## Table of density and mean nearest-neighbour distance for crystals that contain sulfur

None of the numbers below were measured. The density and mean nearest-neighbour distance of these 8 crystals that contain sulfur were calculated with optPBE-vdW in VASP. The mean atomic mass is simply worked out from the formula, not calculated like the other properties.

```
crystal     structure  density (g/cm³)  mean atomic mass (u)  mean nearest-neighbour distance (Å)
CuCSN          P6_3mc            2.849                  30.4                                1.483
CuCSN             R3m            2.850                  30.4                                1.483
CrCu2S4         P-42m            3.456                  43.9                                2.189
NbSnS4           P2/m            4.101                  56.6                                2.517
SnS2        CdI2 type            4.176                  60.9                                2.614
InCuTeS            Cc            5.275                  84.5                                2.466
In2Cu2Te3S         C2            5.497                  96.4                                2.507
WS2               R3m            7.261                  82.7                                2.432
```

Of all the crystals here, WS2 has the highest density (7.261 g/cm³) and CuCSN (P6_3mc) the lowest (2.849 g/cm³). There is a clear tendency here for a higher density to come with a higher mean atomic mass.

WS2 and InCuTeS go against this trend. WS2 has the higher density (7.261 g/cm³ against 5.275 g/cm³), yet its mean atomic mass is lower, at 82.7 u against 84.5 u. InCuTeS is the less dense of the two even though its atoms are heavier. The reason is that they take up more room: 26.60 Å³ per atom against 18.90 Å³ for WS2. Density is mean atomic mass divided by volume per atom, so the extra volume more than cancels the extra mass.

Calculations like these cannot tell us whether all of these crystals can actually be made, and some of them exist only on paper.